This section reports band gaps of 8 crystals of space group P6_3mc, computed with HSE06@PBE in GPAW 26.7.0. Structures were taken from a prior relaxation with PBEsol. Mean atomic masses in the table are derived from the formulae, not from the calculations.

```
crystal,band gap (eV),mean atomic mass (u)
MgZnCdTe3,1.799,97.48
Hg3AsSe4I,1.989,124.39
Zn3HgTe4,1.585,113.39
NaSnN,1.713,51.90
AlGa2N3,3.842,34.74
MgZn2O3,3.184,33.84
MgZn2Te3,2.256,89.64
BaGeO3,5.452,51.59
```

The largest band gap in the table belongs to BaGeO3 (5.452 eV), the smallest to Zn3HgTe4 (1.585 eV). The band gap and the mean atomic mass broadly move in opposite directions: a larger band gap usually comes with a lower mean atomic mass. A counterexample is Hg3AsSe4I against NaSnN: its band gap is larger (1.989 eV against 1.713 eV), but its mean atomic mass of 124.39 u is higher than the 51.90 u of NaSnN.